Using the unnamed code with PBE, the ionisation energy and electron affinity were calculated for 10 films that contain sulfur, and the table below gives the values.

```json
[
  {"crystal": "Zn3CdS4(11-20)", "crystal structure": "–", "film": "8 Å, S at the surface", "ionisation energy (eV)": 6.18, "electron affinity (eV)": 3.91},
  {"crystal": "Mg2Hg2SeS3(11-20)", "crystal structure": "R3m", "film": "6.3 Å", "ionisation energy (eV)": 5.88, "electron affinity (eV)": 4.19},
  {"crystal": "Cd2SeS(110)", "crystal structure": "–", "film": "9 Å, S at the surface", "ionisation energy (eV)": 5.85, "electron affinity (eV)": 4.51},
  {"crystal": "ZnHg4S5(11-20)", "crystal structure": "R3m", "film": "6.2 Å", "ionisation energy (eV)": 5.72, "electron affinity (eV)": 4.64},
  {"crystal": "Al2CS(11-20)", "crystal structure": "R3m", "film": "10.4 Å", "ionisation energy (eV)": 4.75, "electron affinity (eV)": 3.81},
  {"crystal": "Pb5Se3S2(110)", "crystal structure": "C2/m", "film": "16.4 Å", "ionisation energy (eV)": 4.68, "electron affinity (eV)": 3.75},
  {"crystal": "Pb4TeSeS2(11-20)", "crystal structure": "R3m", "film": "6.6 Å", "ionisation energy (eV)": 4.62, "electron affinity (eV)": 3.89},
  {"crystal": "KYS2(11-20)", "crystal structure": "R-3m", "film": "10.1 Å", "ionisation energy (eV)": 4.45, "electron affinity (eV)": 2.41},
  {"crystal": "YAuS2(11-20)", "crystal structure": "P3m1", "film": "6.6 Å", "ionisation energy (eV)": 3.95, "electron affinity (eV)": 3.31},
  {"crystal": "LaHS(100)", "crystal structure": "P4/nmm", "film": "16.3 Å", "ionisation energy (eV)": 3.66, "electron affinity (eV)": 3.14}
]
```

On the whole, a larger electron affinity goes with a higher ionisation energy in this table. Against this trend, ZnHg4S5(11-20) has a larger electron affinity than Zn3CdS4(11-20) (4.64 eV and 3.91 eV), but an ionisation energy that is lower, 5.72 eV as opposed to 6.18 eV. The electron affinity spans from 2.41 eV for KYS2(11-20) up to 4.64 eV for ZnHg4S5(11-20). For Zn3CdS4(11-20), the electron affinity is 3.91 eV and the ionisation energy is 6.18 eV. For Pb4TeSeS2(11-20), the electron affinity is nearly the same at 3.89 eV, while the ionisation energy is clearly different at 4.62 eV.